# Minimum direct gaps of crystals that contain arsenic

The table below lists the minimum direct gaps of 11 crystals that contain arsenic, calculated with LAK in VASP 6.6.1. All calculations started from structures that had been relaxed with r2SCAN. The mean atomic mass needed no calculation beyond the formula.

| crystal | structure | mean atomic mass (u) | minimum direct gap (eV) |
|---|---|---|---|
| KAsCO | R3m | 35.51 | 3.2 |
| Ca6As3Br2Cl | P31m | 55.04 | 2.3 |
| Al4GaAs5 | I-4 | 55.23 | 2.7 |
| Al3SbAs2 | Cm | 58.76 | 1.5 |
| Al3In2As3P2 | R3m | 59.73 | 1.9 |
| Ca5Ga2As6 | Pbam | 60.72 | 0.6 |
| Ga8As5P3 | P2 | 64.08 | 1.9 |
| Ga5As4P | Imm2 | 67.93 | 1.7 |
| Ga2SbAs | Pmm2 | 84.03 | 0.7 |
| Ag3AsSe3 | R3c | 90.78 | 1.7 |
| SiPbAs2 | I-42d | 96.28 | 0.4 |

The largest minimum direct gap in the table was found for KAsCO, at 3.2 eV. The smallest minimum direct gap was that of SiPbAs2, at 0.4 eV. On the whole, the minimum direct gap tended to be smaller where the mean atomic mass was higher. Ag3AsSe3 and Ca5Ga2As6 went against the tendency. The mean atomic mass was higher for Ag3AsSe3 (90.78 u) than for Ca5Ga2As6 (60.72 u), while the minimum direct gap of Ag3AsSe3 (1.7 eV) was larger than that of Ca5Ga2As6 (0.6 eV). The trend also failed for Ga8As5P3 and Al3SbAs2. Although Ga8As5P3 had a higher mean atomic mass than Al3SbAs2 (64.08 u vs. 58.76 u), the minimum direct gap of Ga8As5P3 (1.9 eV) was larger than that of Al3SbAs2 (1.5 eV). The mean atomic mass hardly separated Al3In2As3P2 (59.73 u) from Ca5Ga2As6 (60.72 u). The minimum direct gap did: 1.9 eV for Al3In2As3P2, 0.6 eV for Ca5Ga2As6.